For 6 elemental crystals, the mean nearest-neighbour distance and density of states near the Fermi level were calculated with r2SCAN-L using VASP, and the results are collected in the table below.

| crystal | mean nearest-neighbour distance (Å) | DOS within 0.2 eV of the Fermi level (states/eV per atom) |
|---|---|---|
| Rh (bcc) | 2.66 | 1.83 |
| Mo (fcc) | 2.83 | 1.30 |
| V (Pm-3n) | 2.46 | 1.23 |
| Ru (fcc) | 2.69 | 1.11 |
| Sn (I4_1/amd) | 3.06 | 0.48 |
| Li (hcp) | 3.03 | 0.48 |

As a general tendency, rather than a rule, the crystals with a higher density of states near the Fermi level are those with a smaller mean nearest-neighbour distance. The tendency does not hold for Rh and V. The density of states near the Fermi level is 1.83 states/eV per atom for Rh and 1.23 states/eV per atom for V, but the mean nearest-neighbour distance of Rh, 2.66 Å, is larger than the 2.46 Å of V.